## Values of volume per atom and maximum zone-centre phonon frequency without LO shift for a set of crystals of space group C222

Below are 11 crystals of space group C222 with their volume per atom and maximum zone-centre phonon frequency without LO shift. The values come from SevenNet-l3i5 calculations run in SevenNet. Unlike the other columns, the mean atomic mass needs no calculation. The formula gives it.

| crystal | mean atomic mass (u) | volume per atom (Å³) | max. phonon at Γ, no LO shift (cm⁻¹) |
|---|---|---|---|
| Zr2GeO6 | 39.01 | 23.07 | 941 |
| Hf3NbO8 | 63.03 | 14.11 | 756 |
| ZrTi2NbO8 | 33.99 | 13.06 | 740 |
| Si5Pb3 | 95.25 | 22.54 | 347 |
| ZrTi3Se8 | 72.22 | 23.26 | 256 |
| AuHgGe8 | 97.86 | 21.01 | 181 |
| Ge5Pb3 | 123.09 | 24.82 | 160 |
| In8CdNi | 108.97 | 25.20 | 154 |
| AuSn8Sb | 126.84 | 28.18 | 123 |
| Sn5Pb3 | 151.89 | 30.38 | 105 |
| AuBi8Sb | 199.06 | 32.20 | 91 |

Start with the extremes. AuBi8Sb has the largest volume per atom in the table, at 32.20 Å³. ZrTi2NbO8 has the smallest, at 13.06 Å³. The mean atomic mass and the volume per atom tend to rise together in this table. A crystal with a higher mean atomic mass will most often have a larger volume per atom. A few may break the pattern. Here is a case that breaks the rule. AuHgGe8 has a mean atomic mass of 97.86 u, Zr2GeO6 one of 39.01 u. So the mean atomic mass is higher for AuHgGe8. Its volume per atom is 21.01 Å³, though, and that is smaller than 23.07 Å³ for Zr2GeO6. Here is a simple series: Si5Pb3 22.54 Å³, Ge5Pb3 24.82 Å³, Sn5Pb3 30.38 Å³. Going down the group, the volume per atom increases every time.